## The density of states near the Fermi level, degree of spin polarisation near the Fermi level and maximum atomic spin moment of crystals that contain tungsten

Calculated with PBEsol in the unnamed code, the density of states near the Fermi level, degree of spin polarisation near the Fermi level and maximum atomic spin moment of 11 crystals that contain tungsten are set out below.

```
crystal             DOS within 0.2 eV of the Fermi level (states/eV per atom)  degree of spin polarisation (%)  max. spin moment of an atom (μB)
Ti2TaW (F-43m)                                                          1.762                                0                               0.1
Co2W (cubic Laves)                                                      1.598                               11                               0.2
MnW (CsCl type)                                                         1.503                               53                               0.6
Co4W (I4/m)                                                             1.252                               21                               0.9
Ta2MnCrW2 (C2/m)                                                        1.213                               16                               0.5
CoNiW4 (R-3m)                                                           1.088                                4                               0.6
Co2CuW (P3m1)                                                           1.082                               43                               1.6
Co3W (Cu3Au type)                                                       0.766                                6                               0.2
CoW7 (Cmmm)                                                             0.721                               19                               1.3
CoW7 (C2/m)                                                             0.705                               16                               1.4
CrWN2 (R-3m)                                                            0.554                               32                               2.2
```

Where the density of states near the Fermi level is higher, the maximum atomic spin moment is generally smaller. Co4W is an exception: its density of states near the Fermi level is higher than that of Co3W (1.252 states/eV per atom against 0.766 states/eV per atom), yet its maximum atomic spin moment is larger (0.9 μB against 0.2 μB). The comparison of Co2CuW with CoW7 (Cmmm) gives a further exception. The density of states near the Fermi level is 1.082 states/eV per atom for Co2CuW and 0.721 states/eV per atom for CoW7 (Cmmm), so Co2CuW has the higher density of states near the Fermi level, yet its maximum atomic spin moment of 1.6 μB is larger than the value of 1.3 μB for CoW7 (Cmmm). The density of states near the Fermi level of CoNiW4, 1.088 states/eV per atom, is close to that of Co2CuW, 1.082 states/eV per atom. Their maximum atomic spin moments, however, are 0.6 μB and 1.6 μB.